Calculated mean nearest-neighbour distance and density for crystals that contain niobium

The values in the following table are the mean nearest-neighbour distance and density of 16 crystals that contain niobium. I obtained them from MACE-MPA-0+D3(BJ) calculations carried out in MACE.

```
crystal      structure  mean nearest-neighbour distance (Å)  density (g/cm³)
NbVO5               Cm                                 1.80            3.945
KBaTiNbO6        F-43m                                 2.17            5.291
Nb2SeS3Br4          Cm                                 2.43            4.761
LiNbS3             R3c                                 2.35            3.544
Sr2NbAlO6        Fm-3m                                 2.09            5.431
KNbSe3             R3m                                 2.67            4.606
Sr3MgNb2O9       P-3m1                                 2.15            5.231
Na2TaNbO6        Fm-3m                                 2.15            5.494
Sr2ScNbO6        Fm-3m                                 2.18            5.034
KNaTaNbO6        F-43m                                 2.16            5.610
Li4Nb4SO7           Cm                                 2.13            5.347
K2NaTaNb2O9         Pm                                 2.08            5.203
ScNbBr2N2         Pmm2                                 2.27            4.584
NbCl4             C2/m                                 2.39            3.090
K2NaNb3O9         P3m1                                 2.07            4.398
NaNbWO6           Imma                                 2.01            4.633
```

The highest density in the table belongs to KNaTaNbO6 (5.610 g/cm³), the lowest to NbCl4 (3.090 g/cm³). I find no clear connection between mean nearest-neighbour distance and density among these crystals. Among the crystals that contain oxygen, 11 in all, the density averages 5.056 g/cm³. The remaining crystals average 4.117 g/cm³.